Films that contain sulfur: band gap and surface energy

For 14 films that contain sulfur, the table gives the band gap and surface energy calculated with r2SCAN in VASP 6.6.1.

\begin{tabular}{lrrrr}
\hline
crystal & crystal structure & film & band gap (eV) & surface energy (J/m²) \\
\hline
BiS2(001) & C2/m & 4.4 Å & 1.82 & 0.121 \\
ZnHgTeS(11-20) & P3m1 & 6.5 Å & 1.76 & 0.231 \\
InBiS2(100) & P2\_1/m & 12.5 Å & 0.00 & 0.263 \\
GeSnSeS(11-20) & R3m & 6.0 Å & 0.94 & 0.320 \\
Cd5Se4S(100) & Imm2 & 4.3 Å & 2.33 & 0.321 \\
ZnCd2SeS2(100) & I-4m2 & 8.1 Å & 1.95 & 0.410 \\
PbSO3(010) & P2\_1/m & 10.8 Å & 3.50 & 0.411 \\
Ag2S3(100) & Fdd2 & 6.0 Å & 1.11 & 0.417 \\
CuAsS(010) & Pnma & 7.5 Å & 0.00 & 0.482 \\
Zn5SeS4(100) & Imm2 & 5.7 Å & 2.77 & 0.552 \\
MgZn4S5(100) & Imm2 & 7.6 Å & 3.21 & 0.558 \\
Cd3Se2S(001) & Immm & 17.7 Å & 0.00 & 0.577 \\
HfTiS4(010) & Pc & 18.6 Å & 0.89 & 0.909 \\
Nb2CS(11-20) & P6\_3/mmc & 4.9 Å & 0.00 & 1.920 \\
\hline
\end{tabular}

In these data, surface energy and band gap do not appear to be related in any clear way. The surface energy of PbSO3(010) is 0.411 J/m², close to the 0.417 J/m² of Ag2S3(100), yet the band gap is 3.50 eV against 1.11 eV.